Crystals of four elements: maximum atomic spin moment, formation energy and volume per atom

The table below lists the maximum atomic spin moment, formation energy and volume per atom of 9 crystals of four elements. All values were calculated with PBE+U in VASP.

| crystal | structure | max. spin moment of an atom (μB) | formation energy (eV/atom) | volume per atom (Å³) |
|---|---|---|---|---|
| GdAlGa2Ni2 | P6/mmm | 6.94 | -0.577 | 16.1 |
| KNiCuF5 | Imma | 1.82 | -2.353 | 14.5 |
| Na2Fe2Ge2O7 | Ama2 | 3.71 | -1.959 | 14.3 |
| RbNa2Co2F7 | Fmmm | 2.76 | -2.661 | 14.2 |
| K4Zr3V2O12 | P-3m1 | 1.14 | -2.897 | 14.1 |
| K2Mn2Ge2O7 | P-31m | 4.62 | -2.112 | 13.6 |
| Mn2CrSbO6 | P2_1/c | 4.62 | -2.072 | 11.1 |
| Na2CrCoO4 | C2/c | 2.92 | -1.912 | 10.2 |
| Li8VO5F | P6_3 | 1.85 | -2.302 | 9.9 |

Comparing any two crystals in the table, the one with the higher formation energy will usually have the larger maximum atomic spin moment too. This is a general pattern rather than a rule without exceptions. One exception is given by Na2CrCoO4 and K2Mn2Ge2O7, with values of formation energy of -1.912 eV/atom and -2.112 eV/atom and values of maximum atomic spin moment of 2.92 μB and 4.62 μB. Here the crystal with the higher formation energy, Na2CrCoO4, has the smaller maximum atomic spin moment. The crystal with the highest formation energy is GdAlGa2Ni2 (-0.577 eV/atom), and the one with the lowest formation energy is K4Zr3V2O12 (-2.897 eV/atom).